**Crystals of space group Cm: density and mean nearest-neighbour distance**

We ran SevenNet-0+D3(BJ) calculations in SevenNet 0.13.0 on 13 crystals of space group Cm, and the table shows the resulting density and mean nearest-neighbour distance. The mean atomic mass is included for reference and is fixed by the formula, not by any calculation.

```
crystal       density (g/cm³)  mean nearest-neighbour distance (Å)  mean atomic mass (u)
K2BrCl                   2.45                                 3.17                    48
Bi3SbTe6                 7.62                                 3.07                   151
Bi2Sb2Te3Se3             7.13                                 2.92                   128
In2Sb2Te3Se3             6.42                                 2.84                   109
La4S5O                   4.86                                 2.67                    73
Hf4Se3S5                 6.88                                 2.57                    93
YSc4InN6                 5.39                                 2.23                    39
YSc4GaN6                 5.06                                 2.18                    35
YSc4AlN6                 4.64                                 2.16                    32
Ta2O5                    8.07                                 1.94                    63
AlGa3O6                  5.27                                 1.84                    33
MgZnGeO4                 4.46                                 1.82                    32
SiGeN2O                  3.77                                 1.71                    29
```

On the whole, the mean nearest-neighbour distance follows the mean atomic mass: where the mean atomic mass is higher, the mean nearest-neighbour distance tends to be larger too. One exception to this is In2Sb2Te3Se3, which has a higher mean atomic mass than K2BrCl (109 u against 48 u), yet its mean nearest-neighbour distance of 2.84 Å is smaller than the 3.17 Å of K2BrCl. A clean trend appears in the series YSc4AlN6 2.16 Å, YSc4GaN6 2.18 Å, YSc4InN6 2.23 Å: as one element is exchanged for the next one down its group, the mean nearest-neighbour distance goes up at each step.